We calculated the mean nearest-neighbour distance, minimum optical phonon frequency and maximum zone-centre phonon frequency without LO shift of 15 crystals that contain niobium with r2SCAN, using the unnamed code. The results are shown in the table below. We should keep in mind that the mean atomic mass is not a calculated result. It is simply read off from the formula.

\begin{tabular}{lrrrrr}
\hline
crystal & structure & mean nearest-neighbour distance (Å) & mean atomic mass (u) & min. optical phonon at Γ (cm⁻¹) & max. phonon at Γ, no LO shift (cm⁻¹) \\
\hline
NbAl2Ni & Heusler & 2.649 & 51.4 & 144.4 & 329 \\
Nb2Si2C3 & I4/mmm & 2.089 & 39.7 & -76.0 & 718 \\
NbAs & I4\_1md & 2.624 & 83.9 & 148.1 & 268 \\
NbInO4 & C2/m & 1.940 & 45.3 & 79.2 & 896 \\
K2TaNbO6 & P4/mmm & 2.161 & 44.8 & -189.1 & 827 \\
ScNbPb2O6 & P4/mmm & 2.143 & 64.8 & -214.4 & 750 \\
Li2TaNbO6 & P4/mmm & 2.124 & 38.4 & -238.1 & 920 \\
NbMo & Cmme & 2.725 & 94.4 & 107.0 & 245 \\
Nb2W3 & I4/mmm & 2.769 & 147.5 & 104.7 & 254 \\
NbGe2 & I4/mmm & 2.770 & 79.4 & 155.4 & 214 \\
Li4TiNb3 & Im-3m & 2.707 & 44.3 & 37.5 & 478 \\
Na3NbSe4 & I-43m & 2.655 & 59.7 & 61.5 & 301 \\
Ti3NbGe2 & I4mm & 2.641 & 63.6 & 117.2 & 362 \\
KLiNb2O6 & R3m & 1.953 & 32.8 & -54.7 & 928 \\
Nb2SnC & P6\_3/mmc & 2.396 & 79.1 & 75.7 & 622 \\
\hline
\end{tabular}

The crystal with the highest minimum optical phonon frequency is NbGe2 (155.4 cm⁻¹), and the one with the lowest minimum optical phonon frequency is Li2TaNbO6 (-238.1 cm⁻¹). There is a tendency in the table: where the minimum optical phonon frequency is higher, the maximum zone-centre phonon frequency without LO shift is usually lower. It is a tendency, not a strict law, so some crystals may not follow it. NbAl2Ni does not follow this pattern. Its minimum optical phonon frequency of 144.4 cm⁻¹ is higher than the 104.7 cm⁻¹ of Nb2W3, yet its maximum zone-centre phonon frequency without LO shift, 329 cm⁻¹, is higher than that of Nb2W3 (254 cm⁻¹). Likewise, NbInO4 and Nb2Si2C3 do not fit the tendency. The minimum optical phonon frequency of NbInO4 (79.2 cm⁻¹) is higher than that of Nb2Si2C3 (-76.0 cm⁻¹), while the maximum zone-centre phonon frequency without LO shift of NbInO4 (896 cm⁻¹) is higher than the maximum zone-centre phonon frequency without LO shift of Nb2Si2C3 (718 cm⁻¹).

Imaginary phonon frequencies are shown in the table as negative numbers. If one appears, we can conclude that the structure is not stable in the form given here.